# Values of defect formation energy and outward shift of the neighbours obtained for point defects in crystals that contain oxygen

For 7 point defects in crystals that contain oxygen, the defect formation energy and outward shift of the neighbours were calculated with PBEsol using Quantum ESPRESSO, and the results are given in the following table.

\begin{tabular}{lrrrr}
\hline
crystal & crystal structure & defect & defect formation energy (eV) & mean outward shift of neighbours (Å) \\
\hline
Zn2Co3O8 & P6\_3mc & Zn-on-Co antisite, cell of 26 atoms & 1.5 & 0.13 \\
ZrHfO4 & I4\_1/a & O vacancy, cell of 23 atoms & 6.1 & -0.07 \\
Mg3ZnO4 & R-3m & Zn-on-Mg antisite (site 2 of 2), cell of 32 atoms & 2.8 & 0.02 \\
Zr3HfO8 & Pmm2 & O vacancy (site 2 of 6), cell of 23 atoms & 6.0 & -0.05 \\
BaSrTi2O6 & I4mm & Ti vacancy, cell of 29 atoms & 15.0 & 0.11 \\
Zr4Pd2O & Fd-3m & O vacancy, cell of 27 atoms & 6.1 & 0.04 \\
Ru4Pb4O13 & F-43m & Pb vacancy, cell of 41 atoms & 2.0 & 0.04 \\
\hline
\end{tabular}

No crystal in the table exceeded the Ti vacancy in BaSrTi2O6 in defect formation energy (15.0 eV), and none fell below the Zn-on-Co antisite in Zn2Co3O8 (1.5 eV). No clear relation between the defect formation energy and the outward shift of the neighbours was apparent in this table. All defects were treated as neutral, and their energies referred to atoms exchanged with the pure elements.